# Calculated Fermi velocity and net spin moment per atom of crystals of space group P3m1 that contain nitrogen

For 8 crystals of space group P3m1 that contain nitrogen, the Fermi velocity and net spin moment per atom were calculated with PBEsol using VASP. The results are collected in the following table. The mean atomic mass listed in the table is not a calculated result. It follows directly from the chemical formula.

| crystal | mean atomic mass (u) | mean Fermi velocity (×10⁵ m/s) | net moment per atom (μB) |
|---|---|---|---|
| CrMoN2 | 44 | 2.575 | 0.375 |
| VMoN2 | 44 | 2.345 | 0.015 |
| Mn2NCl | 40 | 1.862 | 0.690 |
| EuSnN2 | 75 | 0.879 | 1.651 |
| TiWCN | 64 | 2.347 | 0.149 |
| EuGeN2 | 63 | 0.948 | 1.676 |
| TaCrN2 | 65 | 3.701 | 0.325 |
| EuSiN2 | 52 | 1.395 | 1.736 |

In most cases, a crystal with a higher Fermi velocity has a smaller net spin moment per atom. The tendency does not hold for CrMoN2 and VMoN2. Although the Fermi velocity of CrMoN2 is higher (2.575 ×10⁵ m/s, compared with 2.345 ×10⁵ m/s), its net spin moment per atom of 0.375 μB is larger than the 0.015 μB of VMoN2.

The same departure is seen for EuSiN2 relative to EuSnN2. Although EuSiN2 has the higher Fermi velocity (1.395 ×10⁵ m/s against 0.879 ×10⁵ m/s for EuSnN2), its net spin moment per atom, 1.736 μB, is larger than that of EuSnN2, which is 1.651 μB. For EuSiN2 1.395 ×10⁵ m/s, EuGeN2 0.948 ×10⁵ m/s, EuSnN2 0.879 ×10⁵ m/s, which differ only by one element taken down its group, the Fermi velocity falls from each member to the next. TaCrN2 shows the highest Fermi velocity, 3.701 ×10⁵ m/s, whereas EuSnN2 shows the lowest, 0.879 ×10⁵ m/s.